# Calculated mean nearest-neighbour distance, surface energy and density of states near the Fermi level for films that contain nickel

For each of 9 films that contain nickel, the mean nearest-neighbour distance, surface energy and density of states near the Fermi level were calculated with PBEsol in the unnamed plane-wave code and entered in the table below.

| crystal | crystal structure | film | mean nearest-neighbour distance (Å) | surface energy (J/m²) | DOS within 0.2 eV of the Fermi level (states/eV per atom) |
|---|---|---|---|---|---|
| MnNi3(311) | Cu3Au type | 5.3 Å | 2.397 | 2.835 | 1.354 |
| FeCoNi(010) | Imm2 | 3.5 Å | 2.381 | 2.813 | 1.524 |
| HfCoNiSi2(010) | C2/m | 7.4 Å | 2.313 | 2.664 | 0.948 |
| TiNiSi4(11-20) | R-3m | 3.6 Å | 2.298 | 1.646 | 0.500 |
| Fe5Co2Ni3(110) | P2/m | 8.5 Å | 2.388 | 2.861 | 0.980 |
| NiCu(10-10) | R-3m | 6.4 Å | 2.405 | 2.378 | 1.273 |
| GaNi7P2(100) | I4/mmm | 3.6 Å | 2.220 | 1.985 | 0.940 |
| HfNiSi2(100) | Pmn2_1 | 3.8 Å | 2.385 | 1.709 | 0.416 |
| NiPtMo(100) | Imm2 | 6.7 Å | 2.529 | 2.925 | 1.099 |

The surface energy and the density of states near the Fermi level broadly go together: crystals whose surface energy is higher mostly have a higher density of states near the Fermi level. The tendency fails for NiPtMo(100) relative to FeCoNi(010): the surface energy is higher for NiPtMo(100) (2.925 J/m², as against 2.813 J/m²), whereas the density of states near the Fermi level is lower (1.099 states/eV per atom, as against 1.524 states/eV per atom).